**Maximum shift of a host atom, defect formation energy and outward shift of the neighbours of point defects in crystals that contain phosphorus**

The table lists the maximum shift of a host atom, defect formation energy and outward shift of the neighbours of 11 point defects in crystals that contain phosphorus, as calculated with PBEsol in VASP 6.6.1.

```
crystal	crystal structure	defect	max. shift of a host atom (Å)	defect formation energy (eV)	mean outward shift of neighbours (Å)
GaInAsP	R3m	In vacancy, cell of 27 atoms	0.57	2.459	-0.5
GaIn3As2P2	Pmm2	As vacancy (next to 4 In), cell of 31 atoms	0.53	2.167	-0.3
GaInSbP	Pmm2	P-on-Sb antisite, cell of 32 atoms	0.20	-0.451	-0.2
Al3In4As2P5	R3m	P-on-As antisite (next to 1 Al and 3 In), cell of 42 atoms	0.08	-0.209	-0.1
Al2Ga4As3P3	Pm	Ga-on-Al antisite (site 2 of 2), cell of 24 atoms	0.01	0.310	0.0
Al2Ga2Sb3P	R3m	P-on-Ga antisite (next to 3 P and 1 Sb), cell of 32 atoms	0.18	1.801	0.0
Al2Ga3InP3N3	P31m	Ga-on-Al antisite, cell of 36 atoms	0.05	1.299	0.0
Ga4As3P	P-43m	Ga-on-P antisite, cell of 32 atoms	0.05	2.224	0.1
Al6As5P	Cm	Al-on-As antisite (site 2 of 3), cell of 36 atoms	0.15	3.804	0.1
Al3Ga2Sb4P	R3m	Sb-on-Al antisite (next to 3 P and 1 Sb), cell of 30 atoms	0.32	1.089	0.2
AlGaPN	P3m1	P-on-N antisite, cell of 36 atoms	0.34	0.114	0.3
```

No clear relation between the maximum shift of a host atom and the defect formation energy is seen in this table. Defect energies are given for neutral defects, with atoms exchanged with the pure elements.